### Mean nearest-neighbour distance and density of crystals with the cubic perovskite structure from calculation

Using SCAN in VASP 6.6.1, we calculated the mean nearest-neighbour distance and density of 17 crystals with the cubic perovskite structure, which the table below summarizes.

\begin{tabular}{lrr}
\hline
crystal & mean nearest-neighbour distance (Å) & density (g/cm³) \\
\hline
CsGeCl3 & 2.84 & 3.574 \\
CaTiO3 & 2.09 & 3.940 \\
CaNiH3 & 1.89 & 3.958 \\
BaTiS3 & 2.61 & 4.171 \\
CsGeBr3 & 2.99 & 4.405 \\
MgSnO3 & 2.15 & 5.038 \\
TiPbS3 & 2.57 & 5.468 \\
CsZnF3 & 2.28 & 5.691 \\
CsPbF3 & 2.59 & 6.006 \\
SrSnO3 & 2.20 & 6.315 \\
BaNbO3 & 2.24 & 6.551 \\
HfPbS3 & 2.66 & 6.723 \\
CsHgF3 & 2.48 & 6.744 \\
MgTaO3 & 2.14 & 6.768 \\
BaMoO3 & 2.19 & 7.068 \\
BaRuO3 & 2.17 & 7.362 \\
TaCdO3 & 2.16 & 8.967 \\
\hline
\end{tabular}

Of the crystals in the table, CsGeBr3 has the largest mean nearest-neighbour distance (2.99 Å) and CaNiH3 the smallest mean nearest-neighbour distance (1.89 Å). No systematic trend connects the mean nearest-neighbour distance with the density in the table. Although their mean nearest-neighbour distance is almost equal, at 2.14 Å for MgTaO3 and 2.16 Å for TaCdO3, the two differ clearly in density: 6.768 g/cm³ against 8.967 g/cm³.